Survey of Fermi velocity, density of states near the Fermi level and mean nearest-neighbour distance in crystals of space group I4/mmm

This table brings together the Fermi velocity, density of states near the Fermi level and mean nearest-neighbour distance of 12 crystals of space group I4/mmm. The numbers come from calculations with LAK in VASP 6.6.1. The mean atomic mass listed for each crystal is fixed by its formula and is not an outcome of the calculations.

```
crystal  mean Fermi velocity (×10⁵ m/s)  DOS within 0.2 eV of the Fermi level (states/eV per atom)  mean atomic mass (u)  mean nearest-neighbour distance (Å)
Ca                                4.546                                                      1.351                    40                               3.8521
MgAu2                            11.498                                                      0.298                   139                               2.8460
NbPd3                             4.453                                                      0.500                   103                               2.8251
NbGe2                             7.427                                                      0.298                    79                               2.8054
HfPt2                             4.780                                                      0.447                   190                               2.8030
TaNbRu2                           4.200                                                      1.012                   119                               2.7846
NbNi3                             3.979                                                      0.426                    67                               2.5999
Pt2Ge                            10.869                                                      0.256                   154                               2.5691
Cr2In                             3.531                                                      0.744                    73                               2.5646
Cr2Al                             3.140                                                      0.752                    44                               2.4665
AlNi2                             3.852                                                      0.655                    48                               2.4576
KC2                               1.094                                                      1.296                    21                               1.8350
```

At the top of the range, the density of states near the Fermi level of Ca is highest, at 1.351 states/eV per atom. At the bottom sits Pt2Ge, with 0.256 states/eV per atom. Sorting the table by density of states near the Fermi level shows that the mean atomic mass mostly goes the other way, so a higher density of states near the Fermi level tends to go with a lower mean atomic mass. Not every crystal fits, though. TaNbRu2 has a density of states near the Fermi level of 1.012 states/eV per atom against 0.426 states/eV per atom for NbNi3, but its mean atomic mass, at 119 u, is higher than the 67 u of NbNi3. HfPt2 does not follow the tendency either. Its density of states near the Fermi level of 0.447 states/eV per atom is higher than the 0.298 states/eV per atom of NbGe2, while its mean atomic mass of 190 u is higher than that of NbGe2, which is 79 u.